The table lists the band gap and mean nearest-neighbour distance of 21 crystals of 5 elements, calculated with r2SCAN in the unnamed plane-wave code.

| crystal | band gap (eV) | mean nearest-neighbour distance (Å) |
|---|---|---|
| BaAlBO3F2 (P-62c) | 7.21 | 1.728 |
| Fe2TeSO8F2 (C2) | 1.61 | 1.732 |
| Li2CuWMoO8 (P1) | 0.99 | 1.856 |
| ScAl2InCd2O8 (Pm) | 2.14 | 1.982 |
| BaSr2MgSn2O8 (P-3m1) | 2.94 | 2.069 |
| BaLiBiTeO6 (F-43m) | 2.09 | 2.113 |
| Sc4Al2GaInN8 (P2/m) | 1.30 | 2.148 |
| Ba2SrCaNb2O9 (P-3m1) | 3.44 | 2.154 |
| BaSrTiNbO6 (Pmmm) | 0.00 | 2.168 |
| Lu2Sc2Ga2InN7 (Imm2) | 1.43 | 2.200 |
| BaSrZn2S2O2 (Amm2) | 2.81 | 2.260 |
| ZnGa2CdCu2S6 (P1) | 0.81 | 2.300 |
| GaAg2BTe3Se (P1) | 1.12 | 2.363 |
| ZnCu2PbSe2S2 (Fmm2) | 0.00 | 2.373 |
| MgAg2GeSe2S2 (Fmm2) | 0.83 | 2.379 |
| Zn4Cd2TeSe2S3 (Cm) | 0.86 | 2.432 |
| Zr2Ni2IrRuSi4 (C222) | 0.00 | 2.438 |
| Ga4BiSbAsP (Cm) | 0.00 | 2.475 |
| AlIn5Sb4AsN (Pm) | 0.00 | 2.513 |
| CaGeSnPb5O2 (Amm2) | 0.00 | 2.540 |
| Ba4Mg2In2Si3Ge (Fmm2) | 0.00 | 2.970 |

The band gap and the mean nearest-neighbour distance tend to move in opposite directions: a larger band gap usually comes with a smaller mean nearest-neighbour distance. The tendency does not hold for BaSrZn2S2O2 and Li2CuWMoO8. Although BaSrZn2S2O2 has a larger band gap (2.81 eV against 0.99 eV), its mean nearest-neighbour distance of 2.260 Å is larger than the 1.856 Å of Li2CuWMoO8. The mean band gap is 2.64 eV among the 7 crystals that contain barium and 0.79 eV among the rest.